The table below lists 7 sodium vacancies with their maximum shift of a host atom and density of states near the Fermi level. All of these values come from PBEsol calculations run in GPAW.

| crystal | crystal structure | defect | max. shift of a host atom (Å) | DOS within 0.4 eV of the Fermi level (states/eV per atom) |
|---|---|---|---|---|
| Na6TlBi | R-3m | Na vacancy (next to 1 Bi, 10 Na and 3 Tl), cell of 31 atoms | 1.067 | 0.415 |
| Na2Li4InSb | R-3m | Na vacancy, cell of 31 atoms | 0.731 | 0.339 |
| Na6GeSe | P-6m2 | Na vacancy (3-fold site), cell of 23 atoms | 0.715 | 0.222 |
| NaPt3B | P6/mmm | Na vacancy (14-fold site), cell of 29 atoms | 0.408 | 0.297 |
| Na2BrN | P-6m2 | Na vacancy (next to 6 Br), cell of 31 atoms | 0.185 | 0.330 |
| NaAlSi | P4/nmm | Na vacancy, cell of 23 atoms | 0.126 | 0.200 |
| NaGa4 | I4/mmm | Na vacancy, cell of 24 atoms | 0.065 | 0.261 |

The density of states near the Fermi level and the maximum shift of a host atom mostly go up together here. Where the density of states near the Fermi level is higher, the maximum shift of a host atom is usually larger too. One pair that breaks the pattern is the Na vacancy in Na2BrN and the Na vacancy in Na6GeSe. The density of states near the Fermi level of the Na vacancy in Na2BrN is 0.330 states/eV per atom and that of the Na vacancy in Na6GeSe is 0.222 states/eV per atom, yet the maximum shift of a host atom of the Na vacancy in Na2BrN, 0.185 Å, is smaller than the 0.715 Å of the Na vacancy in Na6GeSe.